**Crystals that contain molybdenum and their calculated density of states near the Fermi level and volume per atom**

For 8 crystals that contain molybdenum, I computed the density of states near the Fermi level and volume per atom with VASP 6.6.1 at the PBEsol level, and the results are collected in the following table. The mean atomic mass is fixed by the formula of each crystal and is therefore not a calculated result.

| crystal | structure | DOS within 0.2 eV of the Fermi level (states/eV per atom) | volume per atom (Å³) | mean atomic mass (u) |
|---|---|---|---|---|
| TaW3Mo2 | Cm | 0.415 | 15.861 | 154.1 |
| NbW3Mo2 | Amm2 | 0.450 | 15.835 | 139.4 |
| TaMo3 | P4/mmm | 0.490 | 15.847 | 117.2 |
| NbMo2 | Fmmm | 0.538 | 15.972 | 94.9 |
| NiRuMo | C2/m | 1.057 | 13.087 | 85.2 |
| ZrHf2MoN4 | P4mm | 0.455 | 11.108 | 75.0 |
| HfMo3N4 | P-3m1 | 0.362 | 10.209 | 65.3 |
| Mo2Si3C5 | P3m1 | 0.342 | 11.257 | 33.6 |

Among these crystals, the volume per atom reaches its maximum of 15.972 Å³ for NbMo2 and its minimum of 10.209 Å³ for HfMo3N4. Where one crystal has a higher mean atomic mass than another, its volume per atom is in most cases larger too. The tendency does not hold for NbW3Mo2 and NbMo2. The mean atomic mass is 139.4 u for NbW3Mo2 and 94.9 u for NbMo2, so it is higher for NbW3Mo2, whereas the volume per atom of NbW3Mo2 (15.835 Å³) is smaller than that of NbMo2 (15.972 Å³).